### Calculated electron affinity and band gap for films with (010) faces

We calculate the electron affinity and band gap of 7 films with (010) faces with r2SCAN, using the unnamed plane-wave code, and collect the results below.

```
crystal,crystal structure,film,electron affinity (eV),band gap (eV)
TlAgSe(010),Pnma,4.6 Å,2.869,1.169
KCSN(010),Pbcm,9.9 Å,1.468,4.727
InAgS2(010),Pna2_1,12.3 Å,4.603,1.451
Mg2CdSeS2(010),Cmc2_1,10.7 Å,3.490,2.915
OsP2(010),Pnnm,8.8 Å,5.137,0.265
Mg2ZnHgO4(010),Amm2,12.0 Å,4.830,0.842
Sn2Te5(010),C2/m,8.6 Å,4.079,0.824
```

OsP2(010) has the largest electron affinity in the table, at 5.137 eV, and KCSN(010) the smallest, at 1.468 eV. Crystals with a larger electron affinity mostly have a smaller band gap. The trend fails for InAgS2(010) against TlAgSe(010): InAgS2(010) leads in electron affinity (4.603 eV against 2.869 eV), but its band gap is larger (1.451 eV against 1.169 eV).